## A look at change in volume per atom and distance to the site's neighbours in point defects in crystals that contain yttrium

Here 14 point defects in crystals that contain yttrium are set side by side by their change in volume per atom and distance to the site's neighbours. Every value was computed with SevenNet-l3i5 using SevenNet 0.13.0.

```
crystal	crystal structure	defect	change in volume (%)	mean distance to neighbours (Å)
LuYF6	P2/m	Sc-doped, cell of 32 atoms	-2.159	2.202
YPtBi	half-Heusler	Ni-doped, cell of 24 atoms	-1.502	2.855
YBiO4	I4_1/amd	Lu-doped, cell of 24 atoms	-1.440	2.364
YZrN2	R-3m	Ti-doped, cell of 28 atoms	-1.268	2.281
YAuO2	P6_3/mmc	H-doped, −1.5% biaxial strain in the (0001) plane, cell of 32 atoms	-1.187	2.186
YOs2	P6_3/mmc	8.33% Hf	-0.635	3.141
YScInN3	I4mm	Al-doped, cell of 30 atoms	-0.365	2.299
YAlIr	Imma	12.5% Zn	-0.078	2.698
YNi2B2C	I4/mmm	10% Mn	0.229	2.099
YSc4GaN6	P2/m	O-doped, cell of 24 atoms	0.342	2.352
LaY2N3	P-3m1	C-doped, cell of 24 atoms	0.732	2.574
YCu	CsCl type	6.25% La	0.976	3.101
YScGa4N6	Cm	12.5% Zn	1.097	2.043
YSi2	I4_1/amd	Sb-doped, cell of 54 atoms	1.527	2.687
```

The largest distance to the site's neighbours in the table belongs to YOs2 with 8.33% Hf, at 3.141 Å, while YScGa4N6 with 12.5% Zn sits at the other end with 2.043 Å. No consistent relation between the distance to the site's neighbours and the change in volume per atom emerges from these values. Among the 3 entries that contain scandium, the mean distance to the site's neighbours is 2.231 Å, while for the others it is 2.563 Å.